# Numerical results for crystals that contain platinum: elastic constant C33 and Poisson's ratio

Calculations with EAM in LAMMPS gave the elastic constant C33 and Poisson's ratio of 18 crystals that contain platinum, which the table reports.

```
crystal    structure  C33 (GPa)  Poisson's ratio
CuPt2W        P4/mmm     216.39            0.383
Pd5Pt3          R-3m     358.66            0.386
CoNi2Pt          R3m     290.66            0.348
Co5CuPt2        P3m1     286.28            0.374
Ag5Pt          P-3m1     163.60            0.359
Co3Ni3Pt2      P-4m2     241.91            0.363
CoPt          P4/mmm     261.94            0.371
CuAgPt2       P4/mmm     280.54            0.360
Fe3Pd4Pt      P4/mmm     234.28            0.352
Fe9Pd2Pt      P4/mmm     159.07            0.367
CoCu3Pt2        P3m1     233.93            0.366
Co5Ni2Pt3     P4/mmm     212.90            0.360
Ta2Pt         I4/mcm     249.09            0.361
Fe2Co3Pt       P-3m1     395.35            0.345
Fe3Co2Pt7      P-4m2     290.03            0.371
CoNi2Pt         P4mm     200.09            0.352
MgPd2Pt5      I4/mmm     265.34            0.393
Fe2CoPt       I4/mmm     199.64            0.387
```

The Poisson's ratio ranges from 0.345 for Fe2Co3Pt to 0.393 for MgPd2Pt5. No consistent trend connects the Poisson's ratio with the elastic constant C33 here.

Splitting the table gives 4 crystals that contain nickel, with a mean Poisson's ratio of 0.356. The other crystals average 0.370. Pd5Pt3 and Fe2CoPt have nearly the same Poisson's ratio (0.386 and 0.387) but clearly different elastic constants C33 (358.66 GPa and 199.64 GPa).